The table lists the calculated formation energy, density and band gap of 14 crystals of space group I-42d. All values were obtained with PBEsol in SIESTA.

```
crystal,formation energy (eV/atom),density (g/cm³),band gap (eV)
NaGaS2,-1.07,2.88,2.608
MgTiN2,-1.52,3.31,2.213
TiZnN2,-1.17,4.93,1.697
MgCdSe2,-0.87,4.50,1.635
CuBSe2,-0.10,5.70,1.602
CdSiP2,-0.20,3.97,1.274
MgSiAs2,-0.29,3.53,1.239
CaSiAs2,-0.60,3.82,0.778
SrSiAs2,-0.67,4.40,0.714
Lu2GeTe,-0.47,6.61,0.344
AlAuTe2,-0.15,6.59,0.332
Sn3Pb,0.02,8.17,0.000
SnPb3,0.08,10.01,0.000
TlCuSe2,-0.14,6.89,0.000
```

In general, a larger band gap is accompanied by a lower formation energy. Counter to this tendency, the formation energy of CuBSe2 (-0.10 eV/atom) is higher than that of Lu2GeTe (-0.47 eV/atom), even though the band gap of CuBSe2 is larger (1.602 eV vs 0.344 eV). CdSiP2 and SrSiAs2 constitute a further exception. The band gap of CdSiP2 (1.274 eV) is larger than that of SrSiAs2 (0.714 eV), but its formation energy (-0.20 eV/atom) is higher than that of SrSiAs2 (-0.67 eV/atom). The highest formation energy in the table is found for SnPb3, at 0.08 eV/atom, and the lowest for MgTiN2, at -1.52 eV/atom. Descending the group in the series MgSiAs2 -0.29 eV/atom, CaSiAs2 -0.60 eV/atom, SrSiAs2 -0.67 eV/atom leads to a lower formation energy at every step.